## Computed Fermi velocity and density of states near the Fermi level for crystals with the half-Heusler structure

This table collects PBE results for the Fermi velocity and density of states near the Fermi level of 16 crystals with the half-Heusler structure. I performed the calculations with GPAW. I list the mean atomic mass for reference. It follows from the chemical formula rather than from the calculations.

| crystal | mean Fermi velocity (×10⁵ m/s) | DOS within 0.2 eV of the Fermi level (states/eV per atom) | mean atomic mass (u) |
|---|---|---|---|
| YHF | 4.31 | 0.4 | 36.30 |
| CoNiSi | 1.99 | 1.5 | 48.57 |
| AlNiCu | 6.88 | 0.5 | 49.74 |
| NiSiGe | 7.66 | 0.3 | 53.14 |
| VNiAs | 1.40 | 0.9 | 61.52 |
| CoPdSi | 4.26 | 0.6 | 64.48 |
| PdMoSi | 1.91 | 0.7 | 76.82 |
| LiMgHg | 8.98 | 0.5 | 77.28 |
| KInRh | 4.33 | 0.6 | 85.61 |
| KInPd | 4.88 | 0.5 | 86.78 |
| HfCoSi | 1.77 | 1.4 | 88.50 |
| CoPtSi | 5.42 | 0.5 | 94.03 |
| AlGaAu | 11.15 | 0.3 | 97.89 |
| KInPt | 4.58 | 0.5 | 116.33 |
| TaCoSb | 2.82 | 1.1 | 120.55 |
| MnPtSb | 7.12 | 0.3 | 123.93 |

- AlGaAu shows the highest Fermi velocity in the table, 11.15 ×10⁵ m/s, while VNiAs shows the lowest, 1.40 ×10⁵ m/s.
- A higher density of states near the Fermi level mostly goes along with a lower Fermi velocity in this set.
- An exception is found for CoNiSi and VNiAs: the density of states near the Fermi level of CoNiSi is higher (1.5 states/eV per atom against 0.9 states/eV per atom), yet its Fermi velocity is higher (1.99 ×10⁵ m/s against 1.40 ×10⁵ m/s).
- I find a mean Fermi velocity of 3.25 ×10⁵ m/s for the 5 crystals that contain cobalt, and of 5.75 ×10⁵ m/s for all others.
- Down the group, the Fermi velocity grows at each step: CoNiSi 1.99 ×10⁵ m/s, CoPdSi 4.26 ×10⁵ m/s, CoPtSi 5.42 ×10⁵ m/s.